Crystals that contain gold compared by density and mean nearest-neighbour distance

Here we compare density and mean nearest-neighbour distance for 12 crystals that contain gold. The values come from calculations with CHGNet 0.3.0, run in the chgnet package. Unlike the other values, the mean atomic mass is not computed. It is read off the formula.

```
crystal,structure,density (g/cm³),mean atomic mass (u),mean nearest-neighbour distance (Å)
Au3Pt,Cu3Au type,18.710,196.5,2.91
LaAuO2,Pnnm,8.403,92.0,2.12
AuSn2,fluorite,9.112,144.8,2.95
Mn2CoAu,P4/mmm,10.797,91.4,2.58
LiAu,CsCl type,10.994,102.0,2.71
NiAu,C2/m,14.642,127.8,2.57
La2Au2SnAs,P-6m2,9.436,144.2,2.90
AgAu,Pmma,14.050,152.4,2.93
AuSb2,fluorite,9.220,146.8,2.95
Ga2Au,antifluorite,9.331,112.1,2.69
BaAu5,P6/mmm,13.410,187.0,2.95
Cu3Au,Cu3Au type,11.988,96.9,2.67
```

- A similar mean nearest-neighbour distance does not mean a similar mean atomic mass. Au3Pt and La2Au2SnAs show this: 2.91 Å and 2.90 Å, but 196.5 u and 144.2 u.
- There is a tendency here. Crystals with a larger mean nearest-neighbour distance mostly show a higher mean atomic mass too.
- AuSn2 goes against this. Its mean nearest-neighbour distance is larger than that of Au3Pt, 2.95 Å against 2.91 Å. Yet its mean atomic mass is lower: 144.8 u against 196.5 u.